Crystals of three elements: volume per atom and density

The table lists 10 crystals of three elements together with their volume per atom and density, calculated with r2SCAN in the unnamed code. No calculation enters the mean atomic mass, which is given by the formula of each crystal.

| crystal | structure | mean atomic mass (u) | volume per atom (Å³) | density (g/cm³) |
|---|---|---|---|---|
| Mg2SbN3 | Cmc2_1 | 35.4 | 13.502 | 4.4 |
| Ga2InP3 | C222 | 57.9 | 21.987 | 4.4 |
| VRuSi4 | P4/mmm | 44.1 | 14.560 | 5.0 |
| Y2AlN3 | C2/m | 41.1 | 13.010 | 5.3 |
| FeRuS4 | P2/m | 47.5 | 14.491 | 5.4 |
| ZrVB2 | P4/mmm | 40.9 | 12.246 | 5.6 |
| Ga2SbN | P3m1 | 68.8 | 18.929 | 6.0 |
| La5ScO9 | Cm | 58.9 | 15.956 | 6.1 |
| TaAgS3 | Cmcm | 77.0 | 18.629 | 6.9 |
| Bi2SO2 | I4/mmm | 96.4 | 17.727 | 9.0 |

Crystals with a larger volume per atom tend to have a higher mean atomic mass as well. An exception is Ga2InP3 compared with Bi2SO2. Although Ga2InP3 has the larger volume per atom, 21.987 Å³ against 17.727 Å³, its mean atomic mass of 57.9 u is lower than the 96.4 u of Bi2SO2. The largest volume per atom in the table belongs to Ga2InP3, with 21.987 Å³, and the smallest to ZrVB2, with 12.246 Å³.